For each of 11 crystals that contain silicon, the Debye temperature and elastic constant C33 were calculated with SevenNet-l3i5+D3(BJ), using SevenNet, and are entered in the table.

| crystal | elastic Debye temperature (K) | C33 (GPa) |
|---|---|---|
| HfZn4SiO8 (I-4) | 326.4 | 150.69 |
| Sr3TaGa3Si2O14 (P321) | 420.9 | 189.10 |
| SiGeSn2O8 (I-4) | 435.2 | 196.63 |
| Hf2SiGeO8 (I-4) | 526.0 | 341.64 |
| ZrHfSiGeO8 (I-4) | 558.0 | 331.85 |
| ZnSiN2 (R3m) | 641.5 | 386.18 |
| Si5PbN8 (R-3m) | 830.0 | 366.38 |
| Si4GeC5 (R3m) | 861.8 | 461.66 |
| SiC (wurtzite) | 937.6 | 469.29 |
| SiC (P6_3mc) | 945.1 | 457.46 |
| ZrSi5N8 (R-3m) | 981.4 | 502.43 |

The elastic constant C33 broadly follows the Debye temperature: a higher Debye temperature usually comes with a higher elastic constant C33. ZrHfSiGeO8 goes against this: its Debye temperature is higher than that of Hf2SiGeO8 (558.0 K against 526.0 K), yet its elastic constant C33 of 331.85 GPa is lower than the 341.64 GPa of Hf2SiGeO8. Of all entries, ZrSi5N8 shows the highest Debye temperature (981.4 K) and HfZn4SiO8 the lowest (326.4 K). For the 5 entries that contain oxygen, the mean Debye temperature comes to 453.3 K, against 866.2 K for the others.